### Table of heat capacity at 300 K and shear modulus for crystals of space group Cmc2_1

The table below lists the heat capacity at 300 K and shear modulus of 7 crystals of space group Cmc2_1, calculated with PBEsol in VASP 6.6.1.

```
crystal  isobaric heat capacity at 300 K (J/(K·mol of atoms))  shear modulus (GPa)
Si2As2O                                                 20.36                   30
Al3As2N                                                 20.34                   50
Al3P2N                                                  19.24                   57
Si2P2O                                                  18.99                   37
Li2SiO3                                                 16.73                   50
Si2N2O                                                  13.93                   93
AlB2N3                                                  11.21                  218
```

The heat capacity at 300 K and the shear modulus tend to move in opposite directions in this table, although not every pair of crystals follows the pattern. Al3As2N and Si2P2O go against this tendency. The heat capacity at 300 K is 20.34 J/(K·mol of atoms) for Al3As2N and 18.99 J/(K·mol of atoms) for Si2P2O, so it is higher for Al3As2N, but the shear modulus of Al3As2N is higher: 50 GPa compared with 37 GPa.